Calculations with MACE-MPA-0 in MACE provided the mean nearest-neighbour distance and surface energy of 14 films with (010) faces, which are presented in the following table.

| crystal | crystal structure | film | mean nearest-neighbour distance (Å) | surface energy (J/m²) |
|---|---|---|---|---|
| Fe3Co2Ni(010) | Cmmm | 11.7 Å | 2.442 | 2.35 |
| TiSi(010) | Cmmm | 16.5 Å | 2.609 | 1.22 |
| TaW(010) | Cmmm | 11.5 Å | 2.769 | 2.79 |
| VBiN2F2(010) | Cmmm | 3.8 Å | 1.985 | 0.35 |
| Ti2NiPtSi2(010) | P2_1/m | 7.4 Å | 2.408 | 2.29 |
| Mo2C(010) | Pbcn | 9.1 Å | 2.079 | 2.95 |
| Ni2SiGe(010) | Pmc2_1 | 17.3 Å | 2.308 | 1.86 |
| MnP4(010) | P-1 | 21.7 Å | 2.203 | 0.76 |
| NiCu2Pt(010) | C2/m | 6.6 Å | 2.507 | 1.81 |
| LuYInNi2(010) | Amm2 | 7.7 Å | 2.595 | 1.20 |
| YbZrSi2(010) | Amm2 | 4.1 Å | 2.594 | 1.42 |
| Ga2InP3(010) | Imm2 | 11.8 Å | 2.395 | 0.64 |
| KScBr4(010) | Cmmm | 5.3 Å | 2.766 | 0.03 |
| Al2GaInSb4(010) | Cm | 6.6 Å | 2.681 | 0.44 |

The surface energy ranges from 0.03 J/m² for KScBr4(010) to 2.95 J/m² for Mo2C(010). For the crystals listed, mean nearest-neighbour distance and surface energy appear to be unrelated, at least in any clear way.